**Computed maximum atomic spin moment and Fermi velocity of crystals of three elements**

The data set covers 13 crystals of three elements. For each crystal it gives maximum atomic spin moment and Fermi velocity, calculated with PBE using VASP 6.6.1.

| crystal | max. spin moment of an atom (μB) | mean Fermi velocity (×10⁵ m/s) |
|---|---|---|
| Fe2CoNi (I4/mmm) | 2.6 | 2.875 |
| CrCo2Si (Heusler) | 2.1 | 1.968 |
| CoCuAg2 (R3m) | 1.8 | 4.170 |
| CoNiRu2 (Pmmm) | 1.0 | 3.374 |
| CoNiPd (P-6m2) | 1.9 | 2.123 |
| VCo2Pb (Heusler) | 1.0 | 1.451 |
| Ni2AgAu (C2/m) | 0.4 | 2.799 |
| Mn2HgSn (Pmmm) | 3.5 | 3.313 |
| Co2CuAg (P4mm) | 1.7 | 3.654 |
| MnCuPd2 (Pmmm) | 3.9 | 5.082 |
| PrCuO2 (R-3m) | 1.9 | 0.574 |
| FeCoNi2 (P4mm) | 2.6 | 2.866 |
| NbVN2 (P4/mmm) | 0.9 | 4.596 |

The Fermi velocity ranges from 0.574 ×10⁵ m/s for PrCuO2 to 5.082 ×10⁵ m/s for MnCuPd2. Sorting by Fermi velocity gives no clear order in maximum atomic spin moment. CoNiRu2 and Mn2HgSn have nearly the same Fermi velocity, 3.374 ×10⁵ m/s and 3.313 ×10⁵ m/s. Their maximum atomic spin moments differ clearly, at 1.0 μB and 3.5 μB.